The table below lists the ionisation energy, electron affinity and minimum direct gap of 16 films with (100) faces, all calculated with PBEsol in VASP 6.6.1.

| crystal | crystal structure | film | ionisation energy (eV) | electron affinity (eV) | minimum direct gap (eV) |
|---|---|---|---|---|---|
| BiVO4(100) | P4/nbm | 8.4 Å | 6.97 | 5.62 | 1.55 |
| Sc3Al2N5(100) | C2/m | 17.7 Å | 4.93 | 4.60 | 0.44 |
| MgCu2O3(100) | Pmmn | 8.0 Å | 4.56 | 4.38 | 0.24 |
| ZnGeN2(100) | Pna2_1 | 5.5 Å | 5.73 | 4.13 | 1.65 |
| ScInO3(100) | C2/m | 23.0 Å | 6.20 | 4.11 | 2.20 |
| Al2Ga2AsP2Cl3(100) | – | 10 Å, As at the surface | 5.36 | 4.05 | 1.49 |
| AlIn2Sb2As(100) | Imm2 | 8.8 Å | 4.74 | 3.94 | 0.92 |
| SiSn(100) | Pmma | 4.2 Å, H-capped | 4.14 | 3.87 | 0.27 |
| AgBiTeO(100) | P4/nmm | 8.1 Å | 4.03 | 3.74 | 0.29 |
| GePbSeS(100) | Pmn2_1 | 4.1 Å | 4.75 | 3.64 | 1.37 |
| Pb2SeS(100) | Pmn2_1 | 4.3 Å | 4.83 | 3.24 | 1.76 |
| Sc3InN4(100) | I4/mmm | 6.8 Å | 4.01 | 2.75 | 1.26 |
| K3AuGe4(100) | Pmmn | 13.1 Å | 3.05 | 2.49 | 0.59 |
| Li2GeO3(100) | Cmc2_1 | 4.8 Å | 6.11 | 2.40 | 3.70 |
| LaClO(100) | P4/nmm | 6.1 Å | 5.38 | 1.49 | 4.18 |
| CaLaAlO4(100) | I4mm | 3.7 Å | 4.67 | 1.47 | 3.39 |

Of the crystals in the table, BiVO4(100) has the highest ionisation energy (6.97 eV) and K3AuGe4(100) the lowest ionisation energy (3.05 eV). On the whole, the minimum direct gap goes up with the ionisation energy: where the ionisation energy is higher, the minimum direct gap is mostly larger too. An example that does not fit is Al2Ga2AsP2Cl3(100), whose ionisation energy of 5.36 eV is higher than the 4.67 eV of CaLaAlO4(100), while its minimum direct gap, at 1.49 eV, is smaller than the 3.39 eV of CaLaAlO4(100). With an ionisation energy of 4.75 eV, GePbSeS(100) is very close to CaLaAlO4(100) at 4.67 eV. Even so, the minimum direct gap of GePbSeS(100) is 1.37 eV, clearly apart from the 3.39 eV of CaLaAlO4(100).